# Table of change in volume per atom and distance to the site's neighbours for point defects in crystals that contain nitrogen

For 11 point defects in crystals that contain nitrogen, the change in volume per atom and distance to the site's neighbours were calculated with GFN1-xTB using tblite, and the results are given below.

| crystal | crystal structure | defect | change in volume (%) | mean distance to neighbours (Å) |
|---|---|---|---|---|
| TiN | rock salt | 6.25% Nb | -4.5 | 2.160 |
| Ti2CN | R-3m | 7.14% Mo | -0.1 | 2.172 |
| V2CN | P4/mmm | 12.5% B | 0.2 | 2.079 |
| BN | Cmc2_1 | C-doped, +1% biaxial strain in the (11-20) plane, cell of 32 atoms | 0.3 | 1.584 |
| Ti2N | I4_1/amd | 10% C | 0.4 | 2.123 |
| In5As2P2N | R3m | 12.5% Se | 0.6 | 2.663 |
| Ga3InN4 | Amm2 | 8.33% Pb, −0.5% biaxial strain in the (010) plane | 1.6 | 2.217 |
| Ti3CN2 | P-3m1 | 16.7% Mo | 2.5 | 2.330 |
| SiN2 | Pa-3 | Ga-doped, cell of 24 atoms | 2.7 | 2.056 |
| Ti7C2N5 | C2/m | 10% P | 4.7 | 2.349 |
| B2PN | P-4m2 | 25% Si | 14.2 | 2.100 |

Of all entries, B2PN with 25% Si has the largest change in volume per atom (14.2 %) and TiN with 6.25% Nb the smallest (-4.5 %). No clear connection between the change in volume per atom and the distance to the site's neighbours appears in these data.